## Minimum direct gaps of crystals that contain oxygen

This table holds calculated minimum direct gaps for 8 crystals that contain oxygen. The method was LDA, run in FLEUR MaX-R8.1. The structures were relaxed beforehand with PBE. Mean atomic mass comes from the chemical formula alone. No calculation was needed for it.

```
crystal    structure  mean atomic mass (u)  minimum direct gap (eV)
BaSrSeO       P4/mmm                 79.98                      1.7
ScNbPb2O6       Amm2                 64.83                      2.8
La2TiZnO6        R-3                 48.71                      3.0
CdCo4HgO8      F-43m                 48.34                      0.3
SrSb2O6        P-31m                 47.46                      2.9
ScInO3           R32                 41.55                      2.9
KLaTi2O6        Amm2                 36.97                      2.4
BaCaTi2O6     P4/mmm                 36.91                      1.9
```

Knowing the minimum direct gap of a crystal here does not help to guess its mean atomic mass. The largest minimum direct gap belongs to La2TiZnO6, with 3.0 eV. The smallest minimum direct gap belongs to CdCo4HgO8, with 0.3 eV.